### Distance to the site's neighbours and change in volume per atom for a set of point defects in crystals that contain hafnium

Calculations with PET-MAD-S 1.6 in UPET give the distance to the site's neighbours and change in volume per atom for each of the 12 point defects in crystals that contain hafnium in the table.

| crystal | crystal structure | defect | mean distance to neighbours (Å) | change in volume (%) |
|---|---|---|---|---|
| Hf5Te4 | I4/m | Br-doped, cell of 27 atoms | 2.889 | -1.176 |
| HfGe2SnO8 | I-4 | 12.5% F | 2.079 | 7.330 |
| HfTi3N4 | Cmmm | 6.25% O | 2.264 | 0.202 |
| Hf2TaNbN4 | P3m1 | W-doped, cell of 32 atoms | 2.182 | -0.318 |
| HfB2 | P6/mmm | La-doped, cell of 54 atoms | 2.600 | 2.478 |
| HfTi2TaSi8 | Pm | Mg-doped, cell of 24 atoms | 2.736 | 1.767 |
| HfTi7Si8 | Pm | 12.5% Al | 2.642 | 1.558 |
| ZrHfCN | P4/mmm | Ti-doped, cell of 32 atoms | 2.292 | -0.820 |
| HfTiSi2 | R-3m | Nb-doped, cell of 32 atoms | 2.557 | 0.196 |
| HfTi5N6 | C2/m | Nb-doped, cell of 36 atoms | 2.207 | 0.636 |
| Zr2Hf3Sn | Pmm2 | 12.5% Pb | 3.182 | 0.283 |
| ZrHfTiN3 | P3m1 | 16.7% P | 2.613 | 8.492 |

Of the crystals in the table, ZrHfTiN3 with 16.7% P has the largest change in volume per atom (8.492 %) and Br-doped Hf5Te4 has the smallest change in volume per atom (-1.176 %). In this table, the distance to the site's neighbours and the change in volume per atom show no clear relation to each other. La-doped HfB2 and ZrHfTiN3 with 16.7% P almost share a distance to the site's neighbours (2.600 Å, 2.613 Å), while their change in volume per atom values, 2.478 % and 8.492 %, lie clearly apart.